For 10 crystals of three elements, the volume per atom and minimum direct gap were calculated with HSE03, using VASP 6.6.1. The values are collected below.

| crystal | volume per atom (Å³) | minimum direct gap (eV) |
|---|---|---|
| HfSiO4 (I4_1/amd) | 10.7 | 7.33 |
| AlAgO2 (P3m1) | 10.7 | 3.16 |
| AlAgS2 (P3m1) | 18.4 | 2.73 |
| HfSiS4 (I4_1/amd) | 20.7 | 2.68 |
| AlAgSe2 (P3m1) | 21.4 | 1.81 |
| Sc3InN4 (Cmmm) | 11.7 | 1.64 |
| Sc3GaN4 (Cmmm) | 10.9 | 1.36 |
| CuBiS2 (I-42d) | 24.8 | 1.33 |
| CuInS2 (I-42d) | 21.6 | 1.09 |
| AlAgTe2 (P3m1) | 26.9 | 1.00 |

In most cases a crystal whose volume per atom is larger than another's has a minimum direct gap that is smaller. HfSiS4 and Sc3GaN4 go the other way. Although the volume per atom of HfSiS4 is larger (20.7 Å³ versus 10.9 Å³), its minimum direct gap of 2.68 eV is larger than the 1.36 eV found for Sc3GaN4.